Listed below are the density, volume per atom and formation energy of 7 crystals of three elements. None of the values is taken from experiment: each was calculated with r2SCAN, with the unnamed plane-wave code used for the runs.

```
crystal	structure	density (g/cm³)	volume per atom (Å³)	formation energy (eV/atom)
In6SbAs5	Pm	5.54	29.59	-0.35
Sn5SbAs6	Cm	6.18	26.10	0.02
ZrTiN2	P4/mmm	6.35	10.92	-1.87
HfGe3O8	Immm	7.13	10.18	-2.22
ZrRuSi	Pnma	7.57	16.12	-0.99
TiTa3C4	P4/mmm	12.17	10.90	-0.86
Ta3VC4	Pm-3m	12.47	10.68	-0.67
```

As a rule, though not without exceptions, the volume per atom is smaller for those crystals whose density is higher. An exception to this is found in TiTa3C4 and HfGe3O8. The density of TiTa3C4 is higher (12.17 g/cm³ against 7.13 g/cm³), yet its volume per atom is larger, at 10.90 Å³ compared with 10.18 Å³. That TiTa3C4 is denser than HfGe3O8 follows from the mean atomic masses, 79.85 u and 43.70 u. The heavier atoms of TiTa3C4 outweigh the effect of its larger volume per atom. Of the crystals listed, In6SbAs5 has the largest volume per atom (29.59 Å³), while HfGe3O8 has the smallest volume per atom (10.18 Å³).